Calculated band gap, lattice parameter c, volume per atom and density for crystals of space group Cmc2_1 that contain nitrogen

Calculated values only: band gap, lattice parameter c, volume per atom and density of 11 crystals of space group Cmc2_1 that contain nitrogen, obtained with SIESTA at the LDA level.

| crystal | band gap (eV) | c (Å) | volume per atom (Å³) | density (g/cm³) |
|---|---|---|---|---|
| In3BN4 | 0.449 | 5.08 | 12.161 | 7.020 |
| Ga3As2N | 0.735 | 6.03 | 17.814 | 5.795 |
| LiGe2N3 | 2.991 | 5.04 | 10.955 | 4.907 |
| Ga3P2N | 1.530 | 5.88 | 16.434 | 4.801 |
| Sc2GaN3 | 0.875 | 4.44 | 12.193 | 4.577 |
| Sc3BN4 | 0.583 | 4.43 | 10.993 | 3.808 |
| Al3BN4 | 3.730 | 4.70 | 8.983 | 3.415 |
| Ti2SN2 | 1.335 | 5.22 | 16.782 | 3.083 |
| LiSi2N3 | 4.928 | 4.75 | 9.526 | 3.054 |
| Ti2N2O | 2.106 | 5.40 | 15.947 | 2.910 |
| Si2N2O | 5.661 | 4.81 | 11.549 | 2.881 |

In general, volume per atom and lattice parameter c go up together here, with a few departures. Not every pair fits. Sc2GaN3 has 12.193 Å³ for the volume per atom and LiGe2N3 has 10.955 Å³, but the lattice parameter c of Sc2GaN3 (4.44 Å) is smaller than that of LiGe2N3 (5.04 Å). Averaged over the 3 crystals that contain gallium, the volume per atom is 15.480 Å³, against 12.112 Å³ for the rest. Between Al3BN4 (8.983 Å³) and Ga3As2N (17.814 Å³) lies the whole spread of volume per atom in this table.

With LDA, calculated band gaps usually come out smaller than measured values. Densities from LDA are usually slightly too high, because its volumes are slightly smaller than measured.